Given: the mean nearest-neighbour distance and refractive index of 12 crystals that contain fluorine, as calculated with PBE in VASP.

```
crystal                    mean nearest-neighbour distance (Å)  long-wavelength refractive index
CsSrF3 (cubic perovskite)                               2.6157                             1.483
BaCaF4 (P4/mmm)                                         2.4948                             1.524
RbTlF4 (P4/mbm)                                         2.3481                             1.566
LaF3 (ReO3 type)                                        2.3422                             1.409
NaZnF3 (cubic perovskite)                               2.1970                             1.489
Cs2GeF6 (Fm-3m)                                         2.1596                             1.420
CdSnF6 (R-3)                                            2.0370                             1.497
KNbF6 (P4_2/mcm)                                        2.0134                             1.434
RbBF4 (P4/mbm)                                          1.8222                             1.522
LiAsF6 (R-3)                                            1.8097                             1.415
KCdCO3F (P-6m2)                                         1.7848                             1.667
AsH4F (P6_3mc)                                          1.3409                             1.282
```

KCdCO3F has the highest refractive index in the table, 1.667. AsH4F has the lowest refractive index, 1.282. The refractive index gives no clear guide to the mean nearest-neighbour distance here. With almost equal refractive index, 1.483 for CsSrF3 and 1.497 for CdSnF6, the two still differ clearly in mean nearest-neighbour distance, 2.6157 Å against 2.0370 Å.